Here you find 6 crystals of space group Cmcm, each with its formation energy, maximum zone-centre phonon frequency without LO shift, density and volume per atom. These numbers come from PBE calculations run in VASP 6.6.1.

| crystal | formation energy (eV/atom) | max. phonon at Γ, no LO shift (cm⁻¹) | density (g/cm³) | volume per atom (Å³) |
|---|---|---|---|---|
| Li2AgP | −0.4648 | 401.3 | 3.8 | 16.9 |
| Li2AgAs | −0.4769 | 373.8 | 4.5 | 18.0 |
| K2PdAs2 | −0.5186 | 276.4 | 3.8 | 29.3 |
| Cs2PdAs2 | −0.5298 | 278.3 | 4.9 | 35.6 |
| CuBiSCl2 | −0.5928 | 309.5 | 5.5 | 22.7 |
| YSi | −0.8601 | 333.7 | 4.5 | 21.7 |

Of all crystals here, Li2AgP comes out with the smallest volume per atom, 16.9 Å³. At the other end is Cs2PdAs2, with 35.6 Å³. In most cases, the crystal with the higher maximum zone-centre phonon frequency without LO shift has the smaller volume per atom. This does not hold for Cs2PdAs2 and K2PdAs2. The maximum zone-centre phonon frequency without LO shift of Cs2PdAs2 is higher (278.3 cm⁻¹ against 276.4 cm⁻¹), but its volume per atom of 35.6 Å³ is larger than the 29.3 Å³ of K2PdAs2.